Listed below are 12 crystals of space group P6_3/mmc together with their bulk modulus, elastic constant C11, Young's modulus and elastic constant C13. These quantities were computed at the HSE06 level, and the unnamed code was used for all calculations.

| crystal | bulk modulus (GPa) | C11 (GPa) | Young's modulus (GPa) | C13 (GPa) |
|---|---|---|---|---|
| Ti2In | 118.63 | 217.67 | 165.3 | 36 |
| LaZnSi | 79.71 | 179.60 | 148.6 | 41 |
| Al3Co | 142.75 | 257.44 | 193.9 | 44 |
| Al3Rh | 149.72 | 253.65 | 170.1 | 48 |
| MgWN2 | 287.76 | 648.42 | 526.1 | 93 |
| Nb2Al3Ni | 170.08 | 327.12 | 293.3 | 100 |
| Ta2Al3Ni | 181.23 | 347.80 | 314.9 | 100 |
| Nb2Al3Pt | 181.62 | 320.84 | 280.4 | 117 |
| Ta2Al3Pt | 192.62 | 339.79 | 297.4 | 120 |
| CdWN2 | 245.70 | 505.94 | 264.3 | 120 |
| Ta2Al3Rh | 191.26 | 326.83 | 289.0 | 124 |
| LuTaN2 | 278.75 | 541.86 | 488.1 | 138 |

The lowest Young's modulus is obtained for LaZnSi, with 148.6 GPa, and the highest for MgWN2, with 526.1 GPa. A tendency for the Young's modulus to be higher in crystals whose elastic constant C11 is higher can be seen in the table. This tendency does not hold for CdWN2 and Nb2Al3Ni. Although CdWN2 has the higher elastic constant C11 of the two (505.94 GPa against 327.12 GPa), its Young's modulus, 264.3 GPa, is lower than that of Nb2Al3Ni, 293.3 GPa. The mean Young's modulus amounts to 426.2 GPa for the 3 crystals that contain nitrogen and to 239.2 GPa for the others.